### Mean nearest-neighbour distance, minimum optical phonon frequency, formation energy and density for a set of crystals that contain hafnium

The table covers 12 crystals that contain hafnium. Each row gives mean nearest-neighbour distance, minimum optical phonon frequency, formation energy and density as calculated with MACE-MPA-0, using MACE 0.3.16.

```
crystal             mean nearest-neighbour distance (Å)  min. optical phonon at Γ (cm⁻¹)  formation energy (eV/atom)  density (g/cm³)
Zr3HfSe8 (P-43m)                                  2.660                            46.53                       -1.08            6.173
HfFe5Ge2Sn2 (Cm)                                  2.541                            62.69                       -0.05            8.626
Hf3SnS8 (P2)                                      2.503                            41.98                       -1.13            5.732
HfTi3Al2C2 (P3m1)                                 2.324                            72.20                       -0.71            5.688
HfMo5N6 (P-31m)                                   2.195                            81.82                       -0.52            9.927
Hf3TiN2 (Amm2)                                    2.173                            39.47                       -1.29           11.454
HfRu2Pb3O9 (Cmmm)                                 2.158                          -112.97                       -1.60            9.498
HfAl2GeO6 (P4/mmm)                                1.979                          -232.10                       -2.50            6.672
HfGeO3 (Amm2)                                     1.974                          -239.27                       -2.56            6.975
CaHfAl2O6 (Imm2)                                  1.949                          -154.45                       -3.25            5.987
HfCdCu2O4 (C2/m)                                  1.927                            49.56                       -1.83            6.770
MgHfAl2O6 (R32)                                   1.920                          -192.23                       -3.11            6.080
```

HfGeO3 has the lowest minimum optical phonon frequency, -239.27 cm⁻¹, and HfMo5N6 the highest, 81.82 cm⁻¹. On the whole, the formation energy rises with the minimum optical phonon frequency: where the minimum optical phonon frequency is higher, the formation energy tends to be higher too. Against this tendency, CaHfAl2O6 has a higher minimum optical phonon frequency than HfAl2GeO6 (-154.45 cm⁻¹ against -232.10 cm⁻¹) and yet a lower formation energy (-3.25 eV/atom against -2.50 eV/atom). One more counterexample involves Hf3SnS8 and HfCdCu2O4. For Hf3SnS8 the minimum optical phonon frequency is 41.98 cm⁻¹, and for HfCdCu2O4 it is 49.56 cm⁻¹, so HfCdCu2O4 has the higher minimum optical phonon frequency, but the formation energy of HfCdCu2O4 (-1.83 eV/atom) is lower than that of Hf3SnS8 (-1.13 eV/atom). The crystals that contain oxygen (6 of them) have a mean minimum optical phonon frequency of -146.91 cm⁻¹, the others one of 57.45 cm⁻¹.

Keep in mind that the table gives imaginary phonon frequencies as negative values. A structure with such a frequency is not stable in this form.